### Band gaps of crystals that contain phosphorus

The table below covers 11 crystals that contain phosphorus. The band gaps in it were calculated with PBE+D3(BJ), using GPAW. We took the structures as relaxed with LDA and then ran the calculations on them. You get the mean atomic mass straight from the formula, so it isn't a calculated result.

```
crystal             mean atomic mass (u)  band gap (eV)
GaAlP2 (P3m1)                      39.66          1.644
AlInAsP (R3m)                      61.92          1.388
Al2AsP (P3m1)                      39.96          1.288
Al3Ga5As5P3 (P3m1)                 56.07          1.037
ZnSnP2 (I-42d)                     61.51          0.983
AlIn2As2P (Cm)                     72.91          0.837
AlGa5AsP5 (Cm)                     50.45          0.602
B3PN2 (Imm2)                       15.24          0.549
GaInAsP (P3m1)                     72.61          0.532
LiPSe2 (Cm)                        48.96          0.188
Al3PN2 (Imm2)                      23.32          0.000
```

Among these crystals, GaAlP2 has the largest band gap, 1.644 eV, while Al3PN2 has the smallest, 0.000 eV. So here the mean atomic mass doesn't follow the band gap in any obvious way.